# Computed density of states near the Fermi level and maximum atomic spin moment of selected films with (110) faces

For each of 12 films with (110) faces, the table records the density of states near the Fermi level and maximum atomic spin moment as calculated with WC in FLEUR MaX-R8.1. Structural relaxation had been carried out earlier with PBE.

| crystal | crystal structure | film | DOS within 0.2 eV of the Fermi level (states/eV per atom) | max. spin moment of an atom (μB) |
|---|---|---|---|---|
| Nb3Fe2(110) | – | 12 Å, Fe at the surface | 1.5 | 2.468 |
| CoPt(110) | P4/mmm | 9.5 Å | 1.4 | 2.090 |
| Co2PdPt(110) | Pmmm | 4.4 Å | 1.4 | 2.039 |
| FeRu(110) | – | 8 Å, Ru at the surface | 1.3 | 2.490 |
| Fe3Ru2(110) | – | 10 Å, Ru at the surface | 1.2 | 2.435 |
| MnNi2(110) | – | 8 Å, Ni at the surface | 1.2 | 3.767 |
| FeNi(110) | – | 8 Å, Ni at the surface | 1.0 | 2.574 |
| AlFe3(110) | Fm-3m | 8.1 Å | 1.0 | 2.494 |
| CoSi(110) | CsCl type | 17.7 Å | 0.7 | 0.585 |
| FeCo(110) | – | 8 Å, Fe at the surface | 0.7 | 2.884 |
| LiCoO2(110) | P4/mmm | 8.3 Å | 0.5 | 2.209 |
| Co3Ir2Si5(110) | – | 10 Å, Ir at the surface | 0.5 | 0.633 |

In this table the largest maximum atomic spin moment belongs to MnNi2(110) (3.767 μB) and the smallest to CoSi(110) (0.585 μB). Sorting the crystals by density of states near the Fermi level leaves the maximum atomic spin moment without any clear pattern. Among the entries, 6 crystals contain cobalt. Their mean maximum atomic spin moment is 1.740 μB, while that of the others is 2.705 μB.